Calculated values of Poisson's ratio and volume per atom for 8 crystals that contain europium follow. Method: MACE-MPA-0. Program: MACE 0.3.16.

| crystal | structure | Poisson's ratio | volume per atom (Å³) |
|---|---|---|---|
| Eu3CdO4 | Pm-3m | 0.258 | 15.79 |
| Eu3Zn6As5P | P31m | 0.280 | 21.72 |
| Ba3EuO4 | Pm-3m | 0.263 | 20.77 |
| SrEuTeSe | R3m | 0.233 | 33.14 |
| EuO | rock salt | 0.239 | 16.42 |
| Eu3LuCd2Hg2 | P-4m2 | 0.273 | 28.75 |
| Eu3Zn6AsP5 | P31m | 0.268 | 20.20 |
| CaEu | WC type | 0.236 | 42.82 |

In this table, the volume per atom does not follow the Poisson's ratio in any clear way. The highest Poisson's ratio belongs to Eu3Zn6As5P (0.280), the lowest Poisson's ratio to SrEuTeSe (0.233).